**Comparison of outward shift of the neighbours and maximum shift of a host atom across silicon vacancies in crystals that contain carbon**

For 12 silicon vacancies in crystals that contain carbon, we calculated the outward shift of the neighbours and maximum shift of a host atom with MACE-MPA-0 in MACE, and the results are collected below.

\begin{tabular}{lrrrr}
\hline
crystal & crystal structure & defect & mean outward shift of neighbours (Å) & max. shift of a host atom (Å) \\
\hline
NbSi3C4 & P3m1 & Si vacancy (site 1 of 3), cell of 31 atoms & 0.209 & 0.21 \\
SiC & P3m1 & Si vacancy (site 5 of 5), cell of 39 atoms & 0.170 & 0.23 \\
Si3C & R-3m & Si vacancy (next to 4 Si), cell of 31 atoms & -0.365 & 0.40 \\
Si2GeC & P3m1 & Si vacancy (site 2 of 4), cell of 31 atoms & 0.170 & 0.44 \\
WMoSi2C4 & P3m1 & Si vacancy (site 2 of 2), cell of 31 atoms & 0.238 & 0.49 \\
Si5Ge2C & Pmm2 & Si vacancy (site 2 of 3), cell of 31 atoms & -0.317 & 0.50 \\
V2Si3C5 & P3m1 & Si vacancy (site 2 of 3), cell of 39 atoms & 0.244 & 0.50 \\
Si4C & C2/m & Si vacancy (site 2 of 4), cell of 29 atoms & -0.401 & 0.71 \\
HfTiSi2C4 & P3m1 & Si vacancy (site 2 of 2), cell of 31 atoms & 0.552 & 1.13 \\
TiSiC2 & P6\_3mc & Si vacancy, cell of 31 atoms & 0.750 & 1.74 \\
Si3GeSnC3 & P3m1 & Si vacancy (next to 3 C), cell of 31 atoms & 0.054 & 2.07 \\
Si4GeSnC4 & R3m & Si vacancy (site 3 of 4), cell of 29 atoms & -0.005 & 2.93 \\
\hline
\end{tabular}

Of all the entries, the Si vacancy in TiSiC2 comes out with the largest outward shift of the neighbours (0.750 Å) and the Si vacancy in Si4C with the smallest outward shift of the neighbours (-0.401 Å). Knowing the outward shift of the neighbours of a crystal in this table tells one little about its maximum shift of a host atom.